This table collects the calculated bulk modulus and maximum zone-centre phonon frequency without LO shift of 16 crystals that contain silicon. MACE serves for all calculations, which use MACE-MPA-0.

```
crystal      structure  bulk modulus (GPa)  max. phonon at Γ, no LO shift (cm⁻¹)
V2MnSi         Heusler               176.7                                317.06
SiGe11            P3m1                74.7                                344.83
Hf3NiSi4            Pm               144.7                                403.96
ZrTiSi2           Pmmm               115.6                                357.66
YbScSi2           Amm2                73.1                                369.08
Zr5Mn5Si6         P31m               101.1                                337.25
CoPdSi4       I4_1/amd               155.6                                362.65
V4Fe7RhSi4       P-43m               298.0                                387.93
Co2Pt2SiGe3         Pm               155.6                                392.66
Si7Sn3             R3m                75.2                                411.96
Co2NiRuSi8         R3m               172.2                                349.99
SiC           wurtzite               217.8                                835.41
Nb3Si4Ge2C5         Cm               125.6                                687.33
HfCoSiGe            Pm               102.3                                418.20
ZrNbSi2             Pm               169.6                                385.33
Co3Pd3Si2Ge         Pm               180.8                                387.11
```

- With 835.41 cm⁻¹, SiC reaches the highest maximum zone-centre phonon frequency without LO shift of the set. V2MnSi marks the other end with 317.06 cm⁻¹.
- The entries do not reveal a consistent dependence of the bulk modulus on the maximum zone-centre phonon frequency without LO shift.
- The bulk modulus separates V4Fe7RhSi4 (298.0 GPa) from ZrNbSi2 (169.6 GPa), even though their maximum zone-centre phonon frequency without LO shift nearly matches (387.93 cm⁻¹ and 385.33 cm⁻¹).